Crystals of space group Pm that contain lead, calculated volume per atom, density and lattice parameter b

Calculated values of volume per atom, density and lattice parameter b for 17 crystals of space group Pm that contain lead follow. Method: rev-vdW-DF2. Program: VASP 6.6.1.

| crystal | volume per atom (Å³) | density (g/cm³) | b (Å) |
|---|---|---|---|
| BaPb3O4 | 19.514 | 8.75 | 4.9503 |
| SnPb3O4 | 19.188 | 8.70 | 4.6752 |
| GeSn2Pb | 34.422 | 6.24 | 4.5698 |
| SnPb3Te2Se2 | 31.931 | 7.50 | 4.4632 |
| Pb8Te2Se5S | 30.499 | 7.96 | 4.4069 |
| Pb4TeSe2S | 30.373 | 7.83 | 4.3865 |
| Sn3Pb5TeSe7 | 29.307 | 7.34 | 4.3464 |
| Ge3PbTe4 | 29.496 | 6.58 | 4.2569 |
| SnPb3S4 | 26.105 | 6.91 | 4.1872 |
| Ge2Pb2Te2SeS | 28.605 | 6.72 | 4.1635 |
| Ge3PbTe3S | 27.712 | 6.29 | 4.1471 |
| MgPbSeS | 24.786 | 5.74 | 4.1184 |
| GePbSeS | 25.496 | 6.36 | 4.0715 |
| Ge3PbTeSe2S | 25.397 | 6.07 | 4.0363 |
| Zr2Pb2Se5S | 26.859 | 6.33 | 3.8483 |
| Ge3PbS4 | 22.177 | 5.18 | 3.7927 |
| ZrPbSeS2 | 25.673 | 5.71 | 3.7820 |

BaPb3O4 has the largest lattice parameter b in the table (4.9503 Å), ZrPbSeS2 the smallest lattice parameter b (3.7820 Å). Lattice parameter b and density tend to rise together: a larger lattice parameter b mostly means a higher density. The tendency fails for GeSn2Pb compared with SnPb3S4: lattice parameter b 4.5698 Å against 4.1872 Å, yet density 6.24 g/cm³ against 6.91 g/cm³, so its density is lower despite its larger lattice parameter b. Likewise, the lattice parameter b of MgPbSeS is larger than that of Zr2Pb2Se5S (4.1184 Å against 3.8483 Å), while its density is lower (5.74 g/cm³ against 6.33 g/cm³). Mean lattice parameter b: 4.0855 Å for the 11 crystals that contain sulfur, 4.5436 Å for the rest.